### Effective hole mass, density, minimum direct gap and mean nearest-neighbour distance of crystals that contain zirconium

For 6 crystals that contain zirconium, the effective hole mass, density, minimum direct gap and mean nearest-neighbour distance were calculated with PBEsol in VASP, and the results are collected in the table.

| crystal | structure | hole mass (mₑ) | density (g/cm³) | minimum direct gap (eV) | mean nearest-neighbour distance (Å) |
|---|---|---|---|---|---|
| ZrMoO5 | Pm | 1.89 | 4.683 | 1.1 | 1.88 |
| ZrSnO4 | Pc | 2.33 | 6.437 | 3.1 | 2.04 |
| ZrPbN2 | P4/nmm | 0.23 | 8.427 | 0.6 | 2.13 |
| CaZrPb2O6 | P4mm | 1.11 | 7.205 | 1.7 | 2.14 |
| ZrHf3O8 | R-3m | 0.71 | 9.836 | 3.7 | 2.17 |
| ZrHfSe2O2 | Pmm2 | 0.43 | 6.512 | 0.7 | 2.22 |

The density ranges from 4.683 g/cm³ for ZrMoO5 to 9.836 g/cm³ for ZrHf3O8. There is a tendency for the density to be lower where the effective hole mass is larger. The trend does not hold everywhere. Compared with ZrMoO5, ZrSnO4 has a larger effective hole mass (2.33 mₑ against 1.89 mₑ), but its density is higher (6.437 g/cm³ against 4.683 g/cm³).